### Bulk modulus and formation energy of crystals of the Cu3Au type

The table below gives calculated values of the bulk modulus and formation energy for 8 crystals of the Cu3Au type. All calculations used AM05 as implemented in VASP 6.6.1.

| crystal | bulk modulus (GPa) | formation energy (eV/atom) |
|---|---|---|
| Co3Pt | 236.6 | −0.04 |
| MnPt3 | 255.3 | −0.30 |
| ZrNi3 | 187.3 | −0.45 |
| MnNi3 | 201.3 | −0.08 |
| GaIr3 | 310.4 | −0.04 |
| InIr3 | 282.6 | 0.15 |
| YNi3 | 133.2 | −0.20 |
| CoPt3 | 268.7 | −0.06 |

At 0.15 eV/atom, the formation energy of InIr3 is the highest in the table. That of ZrNi3, −0.45 eV/atom, is the lowest. A higher formation energy is, for most entries, accompanied by a higher bulk modulus. Exceptions do occur. MnNi3 has a higher formation energy than MnPt3 (−0.08 eV/atom against −0.30 eV/atom), yet its bulk modulus is lower (201.3 GPa against 255.3 GPa). The 3 crystals that contain nickel have a mean formation energy of −0.24 eV/atom, compared with −0.06 eV/atom for the rest.